# A table of band gap and Young's modulus for crystals that contain lithium

We calculated the band gap and Young's modulus of 17 crystals that contain lithium with WC, using SIESTA 5.4.2, and collected the results in the table.

```
crystal              band gap (eV)  Young's modulus (GPa)
LiPdSn2 (Heusler)              0.0                   39.0
Li2Pt (P6/mmm)                 0.0                   88.2
LiAgSnSb2 (P-4m2)              0.0                   39.5
LiPSe2 (P4/mmm)                0.0                  101.3
LiPd (CsCl type)               0.0                   87.0
Li2Lu (cubic Laves)            0.0                   37.3
Li3Sb (P6_3/mmc)               0.5                   60.0
Li3As (P6_3/mmc)               0.7                   77.6
Li3P (P6_3/mmc)                0.7                   81.6
CaLiSb (P4/nmm)                0.8                   69.3
Li2HgSiSe4 (I-42m)             1.4                   32.3
BaLi2Se2 (I4/mmm)              1.6                   63.8
Li2AgF3 (P6_3/mcm)             1.6                   59.2
Li2PbO2 (C2/c)                 2.3                   33.1
Li2ZrF6 (P-31m)                6.7                   95.4
Li2LuYF8 (I-4)                 7.6                   73.5
Li2HfF6 (P-31m)                7.6                   98.9
```

Knowing the Young's modulus of a crystal here tells you little about its band gap. Start with the extremes: the Young's modulus is highest for LiPSe2, at 101.3 GPa, and lowest for Li2HgSiSe4, at 32.3 GPa. A series in which one element moves down its group shows the Young's modulus decreasing at every step: Li3P 81.6 GPa, Li3As 77.6 GPa, Li3Sb 60.0 GPa.